### Computed formation energies for a set of crystals of space group P-6m2

For 17 crystals of space group P-6m2 I computed the formation energies with PBE in SIESTA 5.4.2. The table gives the results. The mean atomic mass requires no calculation beyond the formula itself.

```
crystal   formation energy (eV/atom)  mean atomic mass (u)
Mg14AlSb                      -0.029                  30.6
Mg14InSb                      -0.052                  36.1
Y2MgSiS6                      -1.356                  42.3
WMoB4                         -0.411                  53.8
Ti6GaSn                       -0.281                  59.5
VWC2                          -0.193                  64.7
InCu4Ge                        0.152                  73.6
Zn3Ag                         -0.022                  76.0
Rb6AsP                        -0.355                  77.3
ZrTa2N3                       -1.237                  82.5
AlCd3                          0.057                  91.1
HfTa2N3                       -1.226                  97.1
InAg4Ge                        0.077                 103.2
InAg2Sn                        0.085                 112.3
HfGaAu                        -0.492                 148.4
HfGaHg                        -0.289                 149.6
InAu4Ge                       -0.005                 162.6
```

Across these crystals, the mean atomic mass shows no clear dependence on the formation energy. Of all entries, InCu4Ge shows the highest formation energy, at 0.152 eV/atom, while the lowest formation energy belongs to Y2MgSiS6, at -1.356 eV/atom.